Point defects in crystals that contain cobalt: calculated maximum atomic spin moment and density of states near the Fermi level

Here I collect 14 point defects in crystals that contain cobalt and give their maximum atomic spin moment and density of states near the Fermi level, each calculated with PBEsol using the unnamed code.

| crystal | crystal structure | defect | max. spin moment of an atom (μB) | DOS within 0.4 eV of the Fermi level (states/eV per atom) |
|---|---|---|---|---|
| Co5Ir5Ru2 | P3m1 | 16.7% Pt | 1.68 | 1.17 |
| FeCo5 | Cm | 3.33% Ru | 2.33 | 1.28 |
| MnFe6Co | Amm2 | Mn vacancy, cell of 31 atoms | 2.34 | 1.07 |
| Co | hcp | middle pair of Sb dopants, cell of 36 atoms | 1.64 | 0.98 |
| CoCuAg | P3m1 | Mn-doped, cell of 27 atoms | 3.48 | 0.78 |
| CoPt | P4/mmm | Al-doped, cell of 32 atoms | 1.90 | 1.12 |
| Co7Cu3 | Amm2 | 14.3% Ni | 1.65 | 0.93 |
| CoAg | R-3m | Co vacancy, cell of 31 atoms | 1.83 | 1.10 |
| TaCo4Ir | F-43m | Fe-doped, cell of 24 atoms | 2.18 | 1.30 |
| TaAlCo2 | Heusler | middle pair of Ir dopants, cell of 32 atoms | 1.10 | 0.63 |
| Co5Ni4 | I4/mmm | close pair of Au dopants, cell of 27 atoms | 1.72 | 1.09 |
| Fe7Co4Ni3 | P4/mmm | 7.14% Cu | 2.74 | 0.96 |
| Fe2Co3Ni2Pt | Pmmm | 12.5% Mn | 3.02 | 0.96 |
| Hf3NbCo8 | R3m | Co-on-Hf antisite (next to 12 Co, 3 Hf and 1 Nb), cell of 36 atoms | 1.01 | 1.35 |

I find the highest density of states near the Fermi level for the Co-on-Hf antisite in Hf3NbCo8, 1.35 states/eV per atom, and the lowest for TaAlCo2 (middle pair of Ir dopants), 0.63 states/eV per atom. There is no clear tendency linking the maximum atomic spin moments and the densities of states near the Fermi level of these crystals.